### Crystals that contain magnesium: calculated band gap and formation energy

In the table that follows, each of 15 crystals that contain magnesium is listed with its band gap and formation energy, as calculated in Quantum ESPRESSO with PBEsol.

| crystal | structure | band gap (eV) | formation energy (eV/atom) |
|---|---|---|---|
| MgZnHg2Te4 | I-4 | 0.45 | -0.352 |
| Mg3CdCu4O8 | Pm | 0.00 | -1.287 |
| LiMg7 | Im-3m | 0.00 | 0.001 |
| MgCdGe2O4 | R3m | 0.35 | -1.314 |
| MgMn2Ni4Si | R-3m | 0.00 | -0.228 |
| LiMg2Au | Heusler | 0.00 | -0.474 |
| Mg2HfTiO6 | P4mm | 2.69 | -2.875 |
| MgMn4S6 | R-3 | 0.00 | -0.734 |
| La2MgZrO6 | P2_1/c | 4.27 | -3.403 |
| MgO | R-3m | 4.02 | -2.727 |
| MgGeP2 | R-3m | 0.00 | -0.136 |
| MgSc2Al2CdO8 | Pm | 2.91 | -2.903 |
| Mg5Zn2O7 | Immm | 2.54 | -2.384 |
| MgHgF3 | cubic perovskite | 0.00 | -2.388 |
| MgZnCd2O4 | R3m | 0.25 | -1.487 |

- If we order the crystals by band gap, the formation energy mostly decreases along the list, so a larger band gap tends to come with a lower formation energy.
- One exception is MgZnHg2Te4 compared with MgHgF3. Its band gap of 0.45 eV exceeds the 0.00 eV of MgHgF3, while its formation energy of -0.352 eV/atom is higher than the -2.388 eV/atom of MgHgF3.
- If we split the table, the 8 crystals that contain oxygen come to a mean band gap of 2.13 eV, and the remaining ones to 0.06 eV.